**Values of substitution energy and change in volume per atom across point defects in crystals that contain sulfur**

We ran PET-OMat-S+D3(BJ) calculations in UPET 0.3.1 on 15 point defects in crystals that contain sulfur and collected their substitution energy and change in volume per atom in the table below.

\begin{tabular}{lrrrr}
\hline
crystal & crystal structure & defect & substitution energy (eV) & change in volume (\%) \\
\hline
WMoSe3S & P3m1 & Ta-doped, cell of 36 atoms & -0.84 & 0.37 \\
Zr2SeS3 & P3m1 & Cl-doped, cell of 24 atoms & -0.57 & -0.51 \\
PtSnSe2S2 & P2/m & Nb-doped, cell of 24 atoms & -0.48 & 2.55 \\
ZrSnSe2S2 & P3m1 & Br-doped, cell of 24 atoms & -0.28 & 1.91 \\
WMoS4 & P-6m2 & Sc-doped, cell of 24 atoms & -0.21 & 1.06 \\
ZrHfSeS3 & P3m1 & Br-doped, cell of 24 atoms & 0.16 & 0.58 \\
Zn2In2S5 & R3m & Se-doped, cell of 36 atoms & 0.43 & 0.60 \\
W3MoSe6S2 & P3m1 & Cl-doped, cell of 36 atoms & 0.49 & 0.40 \\
MoSeS & P-3m1 & Cr-doped, −3\% biaxial strain in the (0001) plane, cell of 24 atoms & 0.53 & -0.44 \\
W2Mo2Se7S & Cm & P-doped, cell of 24 atoms & 0.96 & -0.94 \\
Hf3TiSe3S5 & P3m1 & Nb-doped, cell of 48 atoms & 1.02 & -0.01 \\
In4TeSe2S & P3m1 & As-doped, cell of 32 atoms & 1.35 & -0.11 \\
Ga4Se3S & P3m1 & P-doped, cell of 32 atoms & 1.35 & -1.25 \\
CdHgSeS & R3m & Au-doped, cell of 28 atoms & 1.93 & -0.83 \\
MoS2 & P6\_3/mmc & Fe-doped, cell of 24 atoms & 2.40 & -1.40 \\
\hline
\end{tabular}

The substitution energy ranges from -0.84 eV for Ta-doped WMoSe3S up to 2.40 eV for Fe-doped MoS2. Where the change in volume per atom is larger, the substitution energy is usually lower. Take Se-doped Zn2In2S5 (change in volume per atom 0.60 %, substitution energy 0.43 eV) and Cl-doped Zr2SeS3 (change in volume per atom -0.51 %, substitution energy -0.57 eV). The first has the larger change in volume per atom, but its substitution energy is higher, which goes against the trend. The mean substitution energy is -0.23 eV among the 3 crystals that contain zirconium and 0.74 eV among the rest. Defects are neutral throughout, and each energy is for atoms exchanged with the pure elements.